**Results for crystals that contain oxygen: band gap, effective hole mass, mean nearest-neighbour distance and density**

For 11 crystals that contain oxygen, the table gives the band gap, effective hole mass, mean nearest-neighbour distance and density calculated with PBEsol in GPAW. With PBEsol, calculated band gaps usually come out smaller than measured values.

```
crystal,band gap (eV),hole mass (mₑ),mean nearest-neighbour distance (Å),density (g/cm³)
TiSi2SnO8 (P3),3.57,1.5,1.708,2.51
MgTi2GeO6 (R3),1.49,5.0,1.936,4.41
SrMoO4 (I4_1/a),3.73,2.5,1.900,4.77
ZrSi2GeO8 (Imm2),2.61,1.6,1.813,5.04
ZrHfTi6O16 (Pmmm),1.99,2.3,1.960,5.15
YTi2NbO8 (I-4),2.46,1.8,1.895,5.22
MgZn4CdO6 (R3),0.83,0.5,1.984,5.50
GeSnO3 (Amm2),1.32,1.5,1.968,6.00
TaAlO4 (C2/m),4.05,2.6,1.871,6.35
Hf2TiSnO8 (Immm),1.89,1.8,2.009,7.56
Ba2HfPbO6 (Fm-3m),2.41,1.2,2.258,8.38
```

Mean nearest-neighbour distance ranges from 1.708 Å for TiSi2SnO8 to 2.258 Å for Ba2HfPbO6. Where the mean nearest-neighbour distance is larger, the band gap tends to be smaller. Compared with MgTi2GeO6, Ba2HfPbO6 has the larger mean nearest-neighbour distance (2.258 Å against 1.936 Å), yet its band gap, at 2.41 eV against 1.49 eV, is larger. The comparison of SrMoO4 with ZrSi2GeO8 gives one more exception. Here SrMoO4 shows the larger mean nearest-neighbour distance, 1.900 Å against 1.813 Å, whereas its band gap of 3.73 eV is larger than the value of 2.61 eV for ZrSi2GeO8.